### Calculated minimum direct gap and volume per atom for crystals that contain oxygen

Collected here are 18 crystals that contain oxygen together with their minimum direct gap and volume per atom, as calculated in SIESTA 5.4.2 with PBE+D3(BJ). Unlike the other columns, the mean atomic mass is not calculated but taken from the chemical formula.

| crystal | mean atomic mass (u) | minimum direct gap (eV) | volume per atom (Å³) |
|---|---|---|---|
| Zn3CdO4 (Cm) | 47 | 0.47 | 13.202 |
| Ba4Sb2O (I4/mmm) | 116 | 0.89 | 35.432 |
| GaInO3 (Cm) | 47 | 0.98 | 12.380 |
| ZnO (P4_2/mnm) | 41 | 1.02 | 12.705 |
| ZnSnO3 (R3c) | 46 | 1.04 | 11.628 |
| Ga3InO6 (Cm) | 42 | 1.59 | 11.817 |
| CaZn3O4 (P-43m) | 38 | 1.64 | 13.205 |
| BaBiBrO2 (I4mm) | 92 | 1.95 | 22.885 |
| Ga2O3 (R-3c) | 37 | 2.54 | 10.048 |
| LuAlGa2O6 (Cm) | 44 | 2.57 | 11.704 |
| CaGeO3 (R-3c) | 32 | 2.75 | 14.560 |
| Mg3As2O8 (P2_1/c) | 27 | 3.49 | 13.581 |
| NaLiO (P4/nmm) | 15 | 3.53 | 9.914 |
| LaAsO4 (I4_1/amd) | 46 | 3.55 | 15.317 |
| SiO2 (rutile) | 20 | 5.03 | 7.965 |
| Mg3P2O8 (P2_1/c) | 20 | 5.15 | 12.322 |
| Li2SO4 (P2_1/c) | 16 | 6.04 | 11.691 |
| CO2 (Ima2) | 15 | 6.97 | 9.241 |

The minimum direct gap and the mean atomic mass largely run against each other: a larger minimum direct gap usually comes with a lower mean atomic mass. LaAsO4 and Ga2O3 provide a counterexample. The minimum direct gap of LaAsO4 is larger (3.55 eV against 2.54 eV), but the mean atomic mass of LaAsO4 is higher (46 u against 37 u).

BaBiBrO2 and ZnO also go against the tendency. With 1.95 eV for BaBiBrO2 and 1.02 eV for ZnO, BaBiBrO2 has the larger minimum direct gap, and yet its mean atomic mass of 92 u is higher than that of ZnO at 41 u. The largest minimum direct gap belongs to CO2 (6.97 eV) and the smallest to Zn3CdO4 (0.47 eV). The 4 crystals that contain zinc have a mean minimum direct gap of 1.04 eV, against 3.36 eV for the others.